Band gaps for a set of crystals that contain antimony

Here are calculated values for 10 crystals that contain antimony, covering band gaps, obtained with r2SCAN+rVV10 using the unnamed plane-wave code. These calculations start from structures that had already been relaxed with PBEsol. The mean atomic mass is included for reference and follows from the formula, not from any calculation.

| crystal | mean atomic mass (u) | band gap (eV) |
|---|---|---|
| TaAl2SbO8 (Cm) | 40 | 3.578 |
| Al3Ga2Sb5 (C2) | 83 | 1.210 |
| VNiSbO6 (Cc) | 36 | 1.059 |
| AlGa4SbAs4 (Cm) | 73 | 0.819 |
| Mn2Sb2O7 (Fd-3m) | 42 | 0.614 |
| Ta5Sb4 (I4/m) | 155 | 0.000 |
| Ta5Sb2As2 (C2/m) | 144 | 0.000 |
| SbAs3 (Pm) | 87 | 0.000 |
| GeSnSb2Te5 (Cm) | 119 | 0.000 |
| BiSbSe4 (Cmmm) | 108 | 0.000 |

Splitting the table, the 3 crystals that contain aluminium come to a mean band gap of 1.869 eV, and the others to 0.239 eV. There is a general tendency for the mean atomic mass to be lower where the band gap is larger, with some exceptions. The trend breaks for Al3Ga2Sb5 relative to Mn2Sb2O7, where a larger band gap (1.210 eV rather than 0.614 eV) comes with a mean atomic mass that is higher, namely 83 u rather than 42 u.

These results do not show whether each crystal can be made in practice, and some of them exist only on paper.